# Values of distance to the site's neighbours, substitution energy and change in volume per atom in point defects in crystals that contain zirconium

For 11 point defects in crystals that contain zirconium, the distance to the site's neighbours, substitution energy and change in volume per atom given below were calculated with MACE-MPA-0 using MACE.

| crystal | crystal structure | defect | mean distance to neighbours (Å) | substitution energy (eV) | change in volume (%) |
|---|---|---|---|---|---|
| ZrC | rock salt | N-doped, cell of 32 atoms | 2.367 | -2.02 | -0.554 |
| ZrSnSe2S2 | Cc | Al-doped, cell of 24 atoms | 2.553 | -0.68 | -2.422 |
| ZrTiSi2 | Pmc2_1 | As-doped, cell of 32 atoms | 2.688 | 0.15 | 0.393 |
| CeZrNi4 | F-43m | V-doped, cell of 24 atoms | 2.927 | 0.74 | -1.051 |
| Zr10Sn7 | P-31m | Pb-doped, cell of 34 atoms | 2.864 | 0.98 | 0.415 |
| ZrHf3C2N2 | P4mm | B-doped, cell of 32 atoms | 2.334 | 1.36 | 0.835 |
| ZrRu | CsCl type | Mn-doped, cell of 32 atoms | 2.829 | 1.47 | -1.451 |
| ZrPd7As2 | I4/mmm | Nb-doped, cell of 50 atoms | 2.821 | 1.78 | -0.341 |
| Zr2Hf2CN3 | R3m | S-doped, cell of 32 atoms | 2.455 | 2.29 | 2.372 |
| ZrHf5N6 | P2/m | Cl-doped, cell of 24 atoms | 2.474 | 4.62 | 3.447 |
| Ba2ZrO4 | I4/mmm | Bi-doped, cell of 35 atoms | 2.239 | 7.25 | 1.718 |

In most pairs of crystals, the one whose change in volume per atom is larger also has the higher substitution energy. One departure from the trend concerns As-doped ZrTiSi2 and Mn-doped ZrRu. The change in volume per atom is 0.393 % for As-doped ZrTiSi2 and -1.451 % for Mn-doped ZrRu, while the substitution energy is 0.15 eV and 1.47 eV respectively, so the substitution energy of As-doped ZrTiSi2 is lower. Likewise, Pb-doped Zr10Sn7 and Nb-doped ZrPd7As2 do not follow the pattern. With 0.415 %, Pb-doped Zr10Sn7 has the larger change in volume per atom of the two, compared with -0.341 % for Nb-doped ZrPd7As2, yet the substitution energy of Pb-doped Zr10Sn7 (0.98 eV) is lower than that of Nb-doped ZrPd7As2 (1.78 eV). Of the entries, 3 contain nitrogen. Their change in volume per atom averages 2.218 %, against -0.412 % for the others. Defect energies are stated for neutral defects, with atoms exchanged against the pure elements.